Below are 11 films with (010) faces. Their band gap and electron affinity come from revPBE calculations carried out in GPAW. The geometries come from an earlier relaxation with PBEsol.

| crystal | crystal structure | film | band gap (eV) | electron affinity (eV) |
|---|---|---|---|---|
| SiO2(010) | Pna2_1 | 10.6 Å | 3.959 | 3.94 |
| Li2AgCl3(010) | Immm | 10.5 Å | 3.168 | 2.49 |
| Al3Ga2AsP4(010) | Cm | 3.9 Å | 2.100 | 3.49 |
| HfO2(010) | P2_1/c | 5.2 Å | 1.882 | 1.76 |
| Na2CuF4(010) | P2_1/c | 13.8 Å | 1.137 | 3.97 |
| GaIn2AsP2(010) | Imm2 | 8.2 Å | 1.090 | 3.84 |
| Sc2GaN3(010) | Immm | 6.7 Å | 0.980 | 2.97 |
| Si2GeN4(010) | P2_1/m | 4.4 Å | 0.759 | 5.02 |
| AlGa3As2P2(010) | Cm | 5.9 Å | 0.346 | 4.85 |
| Ga5As3P2(010) | Cm | 5.9 Å | 0.312 | 4.68 |
| Al3SbAsP(010) | Cm | 6.1 Å | 0.187 | 4.88 |

Si2GeN4(010) has the largest electron affinity in the table, 5.02 eV, and HfO2(010) the smallest, 1.76 eV. Crystals with a larger band gap mostly have a smaller electron affinity. SiO2(010) and HfO2(010) go against this tendency: SiO2(010) has the larger band gap (3.959 eV against 1.882 eV), yet its electron affinity, 3.94 eV, is larger than that of HfO2(010), 1.76 eV. Averaged over the 5 crystals that contain arsenic, the electron affinity is 4.35 eV. For the remaining crystals the mean is 3.36 eV.